### Refractive index and minimum direct gap of crystals of three elements

This table holds refractive index and minimum direct gap for 11 crystals of three elements. The values come from PBE calculations in Quantum ESPRESSO.

| crystal | long-wavelength refractive index | minimum direct gap (eV) |
|---|---|---|
| CaMgF4 (Cmmm) | 1.4 | 6.733 |
| Rb2TeF6 (Fm-3m) | 1.5 | 4.181 |
| NaNO3 (R-3c) | 1.5 | 3.279 |
| Li2ZrF6 (P-31m) | 1.5 | 6.830 |
| CsCaF3 (cubic perovskite) | 1.5 | 6.983 |
| NaHO (P2_1/m) | 1.5 | 2.815 |
| K2PtCl4 (P4/mmm) | 1.6 | 1.841 |
| Cs2SnCl6 (Fm-3m) | 1.6 | 2.643 |
| MgZn3O4 (I-42m) | 2.1 | 1.315 |
| HfSn3O8 (Cmmm) | 2.2 | 1.605 |
| TiCoSb (half-Heusler) | 4.5 | 1.721 |

The largest minimum direct gap belongs to CsCaF3, the smallest to MgZn3O4. As a rule, a higher refractive index goes with a smaller minimum direct gap in this table.

Compare CsCaF3 and CaMgF4: the refractive index is 1.5 against 1.4, the minimum direct gap 6.983 eV against 6.733 eV, so CsCaF3 combines a higher refractive index with a minimum direct gap that is larger. Likewise, TiCoSb has a higher refractive index than MgZn3O4 (4.5 against 2.1), while its minimum direct gap is larger: 1.721 eV against 1.315 eV. The minimum direct gap averages 6.182 eV over the 4 crystals that contain fluorine and 2.174 eV over all others.